Crystals of space group P31m that contain arsenic: effective hole mass, effective electron mass and lattice parameter c

Calculations with PBE in VASP gave the effective hole mass, effective electron mass and lattice parameter c shown here. The table contains 10 crystals of space group P31m that contain arsenic.

\begin{tabular}{lrrr}
\hline
crystal & hole mass (mₑ) & electron mass (mₑ) & c (Å) \\
\hline
Al5GaAs3P3 & 0.3 & 0.35 & 6.519 \\
B6As5N & 0.3 & 0.34 & 5.376 \\
B6Sb3As2P & 0.3 & 0.33 & 5.847 \\
Al6AsP5 & 0.4 & 0.33 & 6.422 \\
Al6As3P2N & 0.3 & 0.17 & 6.270 \\
Ga6AsN5 & 0.3 & 0.11 & 5.460 \\
ScAl2Ga3As6 & 0.3 & 0.07 & 6.703 \\
Al2GaIn3As3P3 & 0.1 & 0.06 & 6.815 \\
Al3In3SbAs3P2 & 0.1 & 0.06 & 6.918 \\
Al3In3Sb2As3P & 0.1 & 0.04 & 7.043 \\
\hline
\end{tabular}

The largest lattice parameter c in the table belongs to Al3In3Sb2As3P, at 7.043 Å. The smallest belongs to B6As5N, at 5.376 Å. The lattice parameter c and the effective electron mass tend to move in opposite directions. Where the lattice parameter c is larger, the effective electron mass is mostly smaller. Al5GaAs3P3 and Ga6AsN5 form an exception. The lattice parameter c of Al5GaAs3P3 is 6.519 Å, against 5.460 Å for Ga6AsN5. The effective electron mass of Al5GaAs3P3 is 0.35 mₑ, which is larger than the 0.11 mₑ of Ga6AsN5.